**Films that contain germanium: calculated minimum direct gap, surface energy, electron affinity and mean nearest-neighbour distance**

Listed below are 7 films that contain germanium together with their minimum direct gap, surface energy, electron affinity and mean nearest-neighbour distance, as calculated with PBEsol in the unnamed plane-wave code.

\begin{tabular}{lrrrrrr}
\hline
crystal & crystal structure & film & minimum direct gap (eV) & surface energy (J/m²) & electron affinity (eV) & mean nearest-neighbour distance (Å) \\
\hline
CuGeAsSe(11-20) & R3m & 7.9 Å & 0.47 & 0.6 & 4.8 & 2.37 \\
GeSnTe2(11-20) & R3m & 8.6 Å & 0.54 & 0.3 & 4.1 & 2.85 \\
Ga2GeTe(110) & I-42d & 16.8 Å & 0.62 & 0.6 & 4.1 & 2.50 \\
Cu2GeS3(100) & Imm2 & 3.7 Å & 0.73 & 0.4 & 4.2 & 2.18 \\
Ge2SnO6(001) & C2/c & 10.6 Å & 1.33 & 1.3 & 6.0 & 1.80 \\
MgGeN2(100) & Pna2\_1 & 8.3 Å & 1.44 & 1.7 & 3.5 & 1.85 \\
ThGeO4(100) & I4\_1/amd & 10.9 Å & 3.65 & 0.8 & 3.4 & 1.85 \\
\hline
\end{tabular}

On the whole, the mean nearest-neighbour distance is smaller in crystals whose minimum direct gap is larger, although not in every case. A counterexample is provided by ThGeO4(100) and Ge2SnO6(001). With a minimum direct gap of 3.65 eV, ThGeO4(100) lies above Ge2SnO6(001) at 1.33 eV, but its mean nearest-neighbour distance, at 1.85 Å, is larger than the 1.80 Å found for Ge2SnO6(001). In this set, no crystal exceeds ThGeO4(100) in minimum direct gap (3.65 eV), and none falls below CuGeAsSe(11-20) (0.47 eV).